# Computed band gap and formation energy of crystals of space group C2

Calculated band gap and formation energy are given here for 16 crystals of space group C2. The method is PBE, and the program is Quantum ESPRESSO 7.5. No calculation enters the mean atomic mass. It is fixed by the composition.

| crystal | band gap (eV) | mean atomic mass (u) | formation energy (eV/atom) |
|---|---|---|---|
| RbKBi2O4 | 2.05 | 75.8 | -1.35 |
| ZrSiO4 | 4.84 | 30.6 | -3.02 |
| RbNaBi2O4 | 2.12 | 73.8 | -1.32 |
| TiVSi3Ge | 0.00 | 42.6 | -0.43 |
| Na6TaNbO16 | 2.76 | 27.8 | -1.34 |
| Zr3Hf3Ti2O16 | 3.38 | 48.4 | -3.30 |
| Li2TaNbO6 | 3.84 | 38.4 | -2.59 |
| Al8Ag2PtRu | 0.00 | 60.6 | -0.23 |
| MgHfIn6O12 | 1.11 | 54.2 | -1.80 |
| MgSc3HfIn3O12 | 2.51 | 43.7 | -2.54 |
| Si2Ge3Sn6Pb | 0.00 | 99.5 | 0.11 |
| LaScNb2O8 | 3.31 | 41.5 | -3.04 |
| Cs2BiPO4 | 1.87 | 71.2 | -1.48 |
| Ga4P3F3 | 0.72 | 42.9 | -1.05 |
| RbLiBi2O4 | 2.26 | 71.8 | -1.34 |
| TaNbBi2 | 0.00 | 173.0 | 0.44 |

The band gap falls steadily along RbLiBi2O4 2.26 eV, RbNaBi2O4 2.12 eV, RbKBi2O4 2.05 eV. In this series one element moves down its group. Crystals with a higher formation energy mostly have a smaller band gap. The rule has exceptions.

Compare Na6TaNbO16 with MgHfIn6O12. The formation energy of Na6TaNbO16 is higher: -1.34 eV/atom against -1.80 eV/atom. The band gap of Na6TaNbO16 is larger: 2.76 eV against 1.11 eV. Another departure from the tendency involves RbLiBi2O4 and Cs2BiPO4. Of the two, RbLiBi2O4 has the higher formation energy (-1.34 eV/atom versus -1.48 eV/atom). Its band gap is larger, however, with 2.26 eV versus 1.87 eV for Cs2BiPO4. Averaged over the 11 crystals that contain oxygen, the band gap is 2.73 eV. Averaged over the others, it is 0.14 eV.